I ran MACE-MPA-0 calculations in MACE 0.3.16 for 6 crystals of the CsCl type that contain copper and collected their formation energy, lattice parameter a, shear modulus and elastic constant C11 in the table below.

| crystal | formation energy (eV/atom) | a (Å) | shear modulus (GPa) | C11 (GPa) |
|---|---|---|---|---|
| TiCu | -0.05 | 3.079 | 24.17 | 115 |
| ZnCu | -0.09 | 2.964 | 33.88 | 121 |
| YCu | -0.24 | 3.495 | 34.52 | 108 |
| ScCu | -0.28 | 3.261 | 42.26 | 131 |
| CuPd | -0.13 | 3.023 | 44.55 | 161 |
| HfCu | -0.10 | 3.231 | 46.02 | 154 |

- Sorting by lattice parameter a roughly reverses the order by formation energy, since larger lattice parameters a tend to come with lower formation energies.
- An exception is TiCu: its lattice parameter a is larger than that of ZnCu (3.079 Å against 2.964 Å), yet its formation energy is higher (-0.05 eV/atom against -0.09 eV/atom).
- Of all entries, TiCu comes out with the highest formation energy (-0.05 eV/atom). The lowest formation energy is that of ScCu, at -0.28 eV/atom.